For 9 crystals of two elements, the table gives the refractive index and volume per atom as calculated with r2SCAN+D3(BJ) in the unnamed code. We take the mean atomic mass from the formula, not from the calculations.

\begin{tabular}{lrrrr}
\hline
crystal & structure & long-wavelength refractive index & mean atomic mass (u) & volume per atom (Å³) \\
\hline
MgO & rock salt & 1.7 & 20 & 9.2 \\
AlN & wurtzite & 2.0 & 20 & 10.3 \\
La2O3 & P-3m1 & 2.1 & 65 & 16.3 \\
SnO2 & P4\_2/nmc & 2.2 & 50 & 11.3 \\
Ta2O5 & Pmmn & 2.2 & 63 & 13.7 \\
ZrO2 & P4\_2/nmc & 2.3 & 41 & 11.2 \\
ZnS & P6\_3mc & 2.3 & 49 & 19.3 \\
La2S3 & P-3m1 & 2.5 & 75 & 26.4 \\
La2Se3 & P-3m1 & 2.7 & 103 & 29.8 \\
\hline
\end{tabular}

Crystals with a higher refractive index mostly have a larger volume per atom as well. Compare ZrO2 with La2O3: ZrO2 has the higher refractive index, 2.3 against 2.1, while its volume per atom of 11.2 Å³ is smaller than the 16.3 Å³ of La2O3. Along La2O3 2.1, La2S3 2.5, La2Se3 2.7, where one element moves down its group, the refractive index rises step by step. A mean refractive index of 2.4 holds for the 3 crystals that contain lanthanum, against 2.1 for the remaining ones.